## Densities of crystals that contain cobalt

Calculated densities for 10 crystals that contain cobalt. Method PBEsol, program GPAW. Mean atomic mass: taken from the formula, not computed.

\begin{tabular}{lrrr}
\hline
crystal & structure & density (g/cm³) & mean atomic mass (u) \\
\hline
CoPt2RuSi8 & P4mm & 7.2 & 64.57 \\
CoPtSi2 & P2\_1 & 10.3 & 77.55 \\
NbCo4Mo & F-43m & 9.8 & 70.76 \\
FeCo3Cu3Mo & P-4m2 & 9.5 & 64.90 \\
Ba2CoHgO4 & P4/mmm & 7.1 & 74.77 \\
Al6Co5Rh & P4/mmm & 6.6 & 46.62 \\
Co2Ge & Pnma & 9.4 & 63.50 \\
Co3PdSi4 & R3 & 7.2 & 49.44 \\
MnCoPd6 & P4/mmm & 11.1 & 94.05 \\
Co2Mo & cubic Laves & 10.1 & 71.27 \\
\hline
\end{tabular}

Crystals with a higher mean atomic mass mostly have a higher density as well. Ba2CoHgO4 vs FeCo3Cu3Mo: the mean atomic mass of Ba2CoHgO4 is higher (74.77 u vs 64.90 u), its density lower (7.1 g/cm³ vs 9.5 g/cm³). Contrary to the trend. The volume per atom of Ba2CoHgO4 is 17.4 Å³, that of FeCo3Cu3Mo is 11.4 Å³. This is why Ba2CoHgO4 ends up less dense than FeCo3Cu3Mo despite its heavier atoms.